Results for crystals of two elements: Poisson's ratio, longitudinal speed of sound and mean nearest-neighbour distance

We calculated the Poisson's ratio, longitudinal speed of sound and mean nearest-neighbour distance of 9 crystals of two elements with PBEsol. The runs were done in VASP. The table below collects the results.

```
crystal             Poisson's ratio  longitudinal speed of sound (km/s)  mean nearest-neighbour distance (Å)
CaSi2 (P4_132)                 0.37                                 6.1                               2.5907
PtSb (rock salt)               0.39                                 3.8                               2.7343
LiPt7 (Fm-3m)                  0.34                                 4.4                               2.7392
BaAl4 (Fmmm)                   0.26                                 5.3                               2.8350
YAu (CsCl type)                0.35                                 3.6                               3.0722
La2O3 (R-3)                    0.29                                 5.1                               2.3695
SrPb (Cmcm)                    0.26                                 2.8                               3.2617
PtRu5 (P-6m2)                  0.28                                 6.3                               2.6147
CaLa3 (Cu3Au type)             0.26                                 2.9                               3.6795
```

In most cases, the crystals with a larger mean nearest-neighbour distance have a lower longitudinal speed of sound. An exception appears for BaAl4 and PtSb. Their mean nearest-neighbour distances are 2.8350 Å and 2.7343 Å, so the mean nearest-neighbour distance of BaAl4 is larger. Their longitudinal speeds of sound are 5.3 km/s and 3.8 km/s, so the longitudinal speed of sound of BaAl4 is higher. The trend likewise fails for PtRu5 and La2O3. With 2.6147 Å against 2.3695 Å, PtRu5 has the larger mean nearest-neighbour distance. The longitudinal speed of sound of PtRu5 (6.3 km/s) is still higher than that of La2O3 (5.1 km/s). CaLa3 has the largest mean nearest-neighbour distance in the table, at 3.6795 Å. La2O3 has the smallest, at 2.3695 Å.